Progress table: maximum atomic spin moment and gap between filled and empty levels of point defects in crystals that contain lanthanum

The table below lists the maximum atomic spin moment and gap between filled and empty levels I have calculated so far for 10 point defects in crystals that contain lanthanum, using PBEsol in SIESTA. All structures were relaxed beforehand with PBE, and I kept them fixed for the calculations reported here.

| crystal | crystal structure | defect | max. spin moment of an atom (μB) | gap between filled and empty levels (eV) |
|---|---|---|---|---|
| La2HfWO8 | Pc | La vacancy (site 1 of 2), cell of 23 atoms | 0.666 | 0.21 |
| Cs3La3Si2I4 | Cc | Hf-doped, cell of 24 atoms | 0.265 | 0.19 |
| BaLaGaO4 | P2_12_12_1 | Cd-doped, cell of 28 atoms | 0.252 | 0.16 |
| LaYO3 | Cm | H interstitial, cell of 31 atoms | 0.142 | 0.11 |
| La2LuY3O9 | Cm | Y vacancy (site 2 of 3), cell of 29 atoms | 0.627 | 0.07 |
| La3AgSiS7 | P6_3 | 3.57% P | 0.469 | 0.00 |
| La5YO9 | R3 | N-doped, cell of 30 atoms | 0.552 | 0.00 |
| LaNbO4 | I4_1/a | Ba-doped, cell of 24 atoms | 0.087 | 0.00 |
| LaYAl2O6 | R32 | La vacancy, cell of 39 atoms | 0.321 | 0.00 |
| CsLaNF | R3m | C-doped, cell of 28 atoms | 0.580 | 0.00 |

In this table, the maximum atomic spin moment and the gap between filled and empty levels show no clear connection.